Here are calculated values for 6 crystals that contain aluminium, covering net spin moment per atom, density of states near the Fermi level, degree of spin polarisation near the Fermi level and Fermi velocity, obtained with LDA using SIESTA 5.4.2.

| crystal | structure | net moment per atom (μB) | DOS within 0.2 eV of the Fermi level (states/eV per atom) | degree of spin polarisation (%) | mean Fermi velocity (×10⁵ m/s) |
|---|---|---|---|---|---|
| Al2CoPt | Heusler | 0.182 | 0.605 | 28.30 | 4.2 |
| MnAlRu2 | Heusler | 0.538 | 0.293 | 45.45 | 3.2 |
| TaAlCoRu | Pmmm | 0.084 | 0.797 | 14.73 | 2.9 |
| MnAl | CsCl type | 0.891 | 1.040 | 81.86 | 2.8 |
| Mn2AlCu | Pmmm | 1.099 | 0.940 | 15.38 | 2.6 |
| AlCoCuIr | P3m1 | 0.150 | 0.936 | 17.11 | 2.2 |

The Fermi velocity spans from 2.2 ×10⁵ m/s for AlCoCuIr up to 4.2 ×10⁵ m/s for Al2CoPt. Crystals with a higher Fermi velocity tend to have a lower density of states near the Fermi level, though the trend is not strict. This does not hold for MnAl and AlCoCuIr: the Fermi velocity of MnAl is higher (2.8 ×10⁵ m/s compared with 2.2 ×10⁵ m/s), but its density of states near the Fermi level is higher, 1.040 states/eV per atom against 0.936 states/eV per atom.